**Computed electron affinity, ionisation energy and band gap for films that contain oxygen**

The electron affinity, ionisation energy and band gap in this table rest on calculations with EV93 in VASP and cover 7 films that contain oxygen. A separate method, HSE06, supplies the relaxed crystal structures used here.

\begin{tabular}{lrrrrr}
\hline
crystal & crystal structure & film & electron affinity (eV) & ionisation energy (eV) & band gap (eV) \\
\hline
GaBiO3(001) & Pcca & 19.8 Å & 1.9 & 4.23 & 2.3 \\
Ba3Lu2O6(101) & I4/mmm & 12.6 Å & 1.4 & 3.60 & 2.2 \\
NbGaO4(010) & P2/c & 16.7 Å & 3.6 & 6.75 & 3.1 \\
SrO2(100) & Cmcm & 10.3 Å & 1.6 & 3.49 & 1.9 \\
CoAs2O6(10-11) & P-31m & 9.1 Å & 5.0 & 5.94 & 0.9 \\
Li2O(001) & Pnma & 5.8 Å & 1.2 & 3.15 & 2.0 \\
GeO2(10-11) & P3\_121 & 6.9 Å & 5.1 & 7.19 & 2.0 \\
\hline
\end{tabular}

No crystal here exceeds GeO2(10-11) in electron affinity (5.1 eV), and none falls below Li2O(001) (1.2 eV). A higher ionisation energy generally goes along with a larger electron affinity in this table, although the trend is not strict. One exception involves Ba3Lu2O6(101) and SrO2(100). The ionisation energy of Ba3Lu2O6(101) (3.60 eV) exceeds that of SrO2(100) (3.49 eV), while its electron affinity (1.4 eV) is smaller than that of SrO2(100) (1.6 eV).